For 6 crystals that contain cobalt, the density of states near the Fermi level and minimum optical phonon frequency given below were obtained from r2SCAN calculations performed in GPAW.

```
crystal,structure,DOS within 0.2 eV of the Fermi level (states/eV per atom),min. optical phonon at Γ (cm⁻¹)
VAlCo2,Heusler,0.31,239.63
Fe2CoPb,F-43m,0.82,155.32
Fe2CoGe,F-43m,0.68,218.19
TaCo3,Cu3Au type,0.69,175.71
Al2Co,CdI2 type,0.45,177.89
Al2CoRh,Heusler,0.34,227.72
```

- For the majority of entries, a higher minimum optical phonon frequency is accompanied by a lower density of states near the Fermi level.
- Fe2CoGe and Al2Co depart from this tendency. Fe2CoGe has the higher minimum optical phonon frequency (218.19 cm⁻¹ against 177.89 cm⁻¹), yet its density of states near the Fermi level (0.68 states/eV per atom) is higher than that of Al2Co (0.45 states/eV per atom).
- Separating the 3 crystals that contain aluminium from the others gives mean density of states near the Fermi level values of 0.37 states/eV per atom and 0.73 states/eV per atom, respectively.
- For TaCo3 and Al2Co, the minimum optical phonon frequency is almost the same (175.71 cm⁻¹ versus 177.89 cm⁻¹), whereas the density of states near the Fermi level differs distinctly (0.69 states/eV per atom versus 0.45 states/eV per atom).
- The density of states near the Fermi level of Fe2CoPb, 0.82 states/eV per atom, is the highest density of states near the Fermi level in the set. At the other end lies VAlCo2, with 0.31 states/eV per atom.